Below are product of resistivity and mean free path, density, Drude plasma energy and formation energy for 9 crystals of space group I4/mmm. These are calculated values, obtained with PBEsol in VASP 6.6.1.

```
crystal   resistivity × mean free path (×10⁻¹⁶ Ω m²)  density (g/cm³)  Drude plasma energy (eV)  formation energy (eV/atom)
Cu2PdH2                                         11.3            9.078                       5.6                       0.004
VNi3                                            11.6            8.758                       3.9                      -0.268
Li2PdH2                                         33.2            4.255                       3.4                      -0.455
Hf2Au                                           19.6           15.540                       3.8                      -0.462
LaCo2B2                                         13.7            7.218                       3.9                      -0.517
VSi2                                            11.5            4.735                       4.8                      -0.525
LaCu2Si2                                        15.4            6.446                       5.0                      -0.637
LuNi2Si2                                         9.4            8.202                       5.2                      -0.889
CaFe2P2                                         16.7            5.118                       3.6                      -0.956
```

Cu2PdH2 and Li2PdH2 mark the two ends of the Drude plasma energy range. The value is 5.6 eV for Cu2PdH2 and 3.4 eV for Li2PdH2. Where the Drude plasma energy is higher, the product of resistivity and mean free path is mostly smaller. An exception: LaCu2Si2 has a higher Drude plasma energy than VNi3 (5.0 eV against 3.9 eV), yet its product of resistivity and mean free path of 15.4 ×10⁻¹⁶ Ω m² is larger than the 11.6 ×10⁻¹⁶ Ω m² of VNi3. Splitting the table, the 3 crystals that contain silicon average 5.0 eV in Drude plasma energy. The others average 4.0 eV.